Calculated values for crystals of space group P-6m2 that contain nitrogen, lattice parameter c, formation energy, basal-plane phonon-limited resistivity at 300 K and density

Using PBEsol in ABINIT 10.8.3, we computed the lattice parameter c, formation energy, basal-plane phonon-limited resistivity at 300 K and density of 7 crystals of space group P-6m2 that contain nitrogen. The table summarizes what came out.

```json
[
  {"crystal": "HfTiN2", "c (Å)": 5.22, "formation energy (eV/atom)": -1.86, "basal-plane phonon-limited resistivity at 300 K (μΩ cm)": 26.64, "density (g/cm³)": 10.2},
  {"crystal": "ZrHfN2", "c (Å)": 5.41, "formation energy (eV/atom)": -1.92, "basal-plane phonon-limited resistivity at 300 K (μΩ cm)": 27.60, "density (g/cm³)": 10.7},
  {"crystal": "TiNbN2", "c (Å)": 5.52, "formation energy (eV/atom)": -1.51, "basal-plane phonon-limited resistivity at 300 K (μΩ cm)": 27.88, "density (g/cm³)": 6.9},
  {"crystal": "HfTaN2", "c (Å)": 5.51, "formation energy (eV/atom)": -1.59, "basal-plane phonon-limited resistivity at 300 K (μΩ cm)": 31.97, "density (g/cm³)": 14.8},
  {"crystal": "ZrNbN2", "c (Å)": 5.52, "formation energy (eV/atom)": -1.62, "basal-plane phonon-limited resistivity at 300 K (μΩ cm)": 32.94, "density (g/cm³)": 8.0},
  {"crystal": "HfNbN2", "c (Å)": 5.50, "formation energy (eV/atom)": -1.60, "basal-plane phonon-limited resistivity at 300 K (μΩ cm)": 33.53, "density (g/cm³)": 11.4},
  {"crystal": "ZrMoN2", "c (Å)": 5.58, "formation energy (eV/atom)": -1.07, "basal-plane phonon-limited resistivity at 300 K (μΩ cm)": 67.73, "density (g/cm³)": 8.3}
]
```

The highest basal-plane phonon-limited resistivity at 300 K in the table belongs to ZrMoN2, and the lowest basal-plane phonon-limited resistivity at 300 K belongs to HfTiN2. In most rows, a higher basal-plane phonon-limited resistivity at 300 K is paired with a larger lattice parameter c. Treat this as a tendency, not a rule. HfNbN2 and TiNbN2 go against this tendency. The basal-plane phonon-limited resistivity at 300 K of HfNbN2 (33.53 μΩ cm) is higher than that of TiNbN2 (27.88 μΩ cm), yet its lattice parameter c (5.50 Å) is smaller than the lattice parameter c of TiNbN2 (5.52 Å). The 4 crystals that contain hafnium have a mean basal-plane phonon-limited resistivity at 300 K of 29.94 μΩ cm. The others average 42.85 μΩ cm. For TiNbN2 27.88 μΩ cm, ZrNbN2 32.94 μΩ cm, HfNbN2 33.53 μΩ cm, where only one element changes down a group of the periodic table, the basal-plane phonon-limited resistivity at 300 K increases throughout.